**The densities of crystals that contain ruthenium**

In the table below are the densities of 12 crystals that contain ruthenium. These values were not taken from elsewhere but calculated by us with PBE in the unnamed plane-wave code. We list the mean atomic mass only for reference, since it follows from the chemical formula and not from the calculations.

```
crystal   structure  mean atomic mass (u)  density (g/cm³)
Ir2Ru      P6_3/mmc                   162            18.82
IrRu4      P6_3/mmc                   119            14.25
ZnRu2Te4        I-4                   111             6.41
Ru5Mo         P-62m                   100            11.82
Sr3Ru      P6_3/mmc                    91             3.84
IrRuSi3        R-3m                    76             7.44
Ru2SiGe3   P6_3/mmc                    75             6.70
KRu          P4/mmm                    70             5.72
AlRu      rock salt                    64             6.87
K4Ru          Pm-3m                    51             1.52
Al4Co3Ru      Im-3m                    48             6.58
NaRuS3         P4mm                    44             3.26
```

The highest density in the table belongs to Ir2Ru (18.82 g/cm³), and the lowest to K4Ru (1.52 g/cm³). Looking across the table, the density and the mean atomic mass mostly move together, so that a higher density usually comes with a higher mean atomic mass. The comparison between AlRu and Sr3Ru runs the other way. Although the density of AlRu is higher, at 6.87 g/cm³ against 3.84 g/cm³, its mean atomic mass is lower, at 64 u against 91 u. Although the atoms of Sr3Ru are heavier, it is the less dense of the two because they take up more room, with a volume per atom of 39.3 Å³ against 15.5 Å³ for AlRu. Since density is the mean atomic mass divided by the volume per atom, the larger volume accounts for the result. The comparison of IrRuSi3 with ZnRu2Te4 also runs against the trend, since IrRuSi3 reaches a higher density (7.44 g/cm³ versus 6.41 g/cm³) but its mean atomic mass (76 u) is lower than that of ZnRu2Te4 (111 u). Density is the mean atomic mass divided by the volume per atom, so ZnRu2Te4 can have heavier atoms than IrRuSi3 and still be less dense if they occupy enough space. This is the case here, with a volume per atom of 28.8 Å³ for ZnRu2Te4 compared with 16.8 Å³ for IrRuSi3.